### Calculated mean nearest-neighbour distance and surface energy of films with (001) faces

For 11 films with (001) faces, the table gives the mean nearest-neighbour distance and surface energy as calculated with PBEsol in GPAW 26.7.0.

```
crystal	crystal structure	film	mean nearest-neighbour distance (Å)	surface energy (J/m²)
BaPb(001)	Cmcm	14.4 Å	3.343	0.5
CaSi(001)	Cmcm	9.7 Å	2.731	0.9
W(001)	bcc	4.7 Å	2.670	4.5
W3Si4Ge2(001)	C2/m	18.0 Å	2.570	2.9
Hf3Co2Ge3(001)	Cmcm	6.6 Å	2.496	1.9
Ga3Os(001)	P4_2/mnm	10.1 Å	2.462	2.1
MnGa(001)	P2_13	4.7 Å	2.454	1.4
Ru2SiGe(001)	P2_1	4.8 Å	2.428	2.3
HfC(001)	rock salt	20.7 Å	2.276	2.0
GeO2(001)	I4_1/amd	6.8 Å	1.898	1.9
SiGeO4(001)	P2_1	7.0 Å	1.642	1.6
```

The surface energy does not follow the mean nearest-neighbour distance in any recognisable way within this table. With 3.343 Å, BaPb(001) has the largest mean nearest-neighbour distance of all, while the mean nearest-neighbour distance of SiGeO4(001), 1.642 Å, is the smallest in the table.